Calculations with optB88-vdW in SIESTA 5.4.2 give the maximum zone-centre phonon frequency without LO shift and effective electron mass of the 8 crystals that contain yttrium collected in the table.

```
crystal                   max. phonon at Γ, no LO shift (cm⁻¹)  electron mass (mₑ)
Y2TiPbO6 (R32)                                             670                 2.3
YGaN2 (R-3m)                                               572                 0.2
YScAlN3 (P3m1)                                             654                 0.3
LaYO3 (P3m1)                                               490                 1.1
Y2InN3 (P-3m1)                                             552                 0.4
YAlN2 (P3m1)                                               737                 0.3
Y2SnPbO6 (R32)                                             642                 8.5
YAlO3 (cubic perovskite)                                   778                 0.5
```

In this table, maximum zone-centre phonon frequency without LO shift and effective electron mass show no clear relation to each other. The highest maximum zone-centre phonon frequency without LO shift in the table belongs to YAlO3, at 778 cm⁻¹, and the lowest to LaYO3, at 490 cm⁻¹. The 3 crystals that contain aluminium have a mean maximum zone-centre phonon frequency without LO shift of 723 cm⁻¹, the others one of 585 cm⁻¹.